**Point defects in crystals that contain nickel: change in volume per atom and distance to the site's neighbours**

For 9 point defects in crystals that contain nickel I calculated the change in volume per atom and distance to the site's neighbours with PET-OMat-S, using UPET 0.3.1, and collected the results below.

\begin{tabular}{lrrrr}
\hline
crystal & crystal structure & defect & change in volume (\%) & mean distance to neighbours (Å) \\
\hline
MnFe2Ni9 & P4/mmm & 11.1\% Li & 0.1 & 2.49 \\
FeCoNi & I4mm & 20\% Zn & 1.5 & 2.54 \\
Ni3Cu3Sn2 & Pm & 12.5\% Cd & -0.1 & 2.71 \\
Ca2Ni6P5 & I4/mmm & 20\% As & 3.1 & 2.40 \\
Fe2NiPt & P4/mmm & 12.5\% Co & 0.0 & 2.61 \\
Al3NiCu & P-3m1 & Li-doped, cell of 30 atoms & 0.5 & 2.61 \\
CoNi3Si4 & R3 & 25\% Al & 1.4 & 2.59 \\
HfTiNi2O6 & R3 & Sb-doped, cell of 40 atoms & 3.2 & 2.28 \\
CoNiSi4 & R-3m & In-doped, cell of 24 atoms & 3.7 & 2.48 \\
\hline
\end{tabular}

There is a rough inverse trend. A larger change in volume per atom usually comes with a smaller distance to the site's neighbours. Compare CoNi3Si4 with 25% Al and MnFe2Ni9 with 11.1% Li: CoNi3Si4 with 25% Al has a change in volume per atom of 1.4 % and MnFe2Ni9 with 11.1% Li one of 0.1 %, so CoNi3Si4 with 25% Al has the larger change in volume per atom. Its distance to the site's neighbours is larger, though: 2.59 Å for CoNi3Si4 with 25% Al, 2.49 Å for MnFe2Ni9 with 11.1% Li. The largest distance to the site's neighbours belongs to Ni3Cu3Sn2 with 12.5% Cd (2.71 Å), the smallest to Sb-doped HfTiNi2O6 (2.28 Å).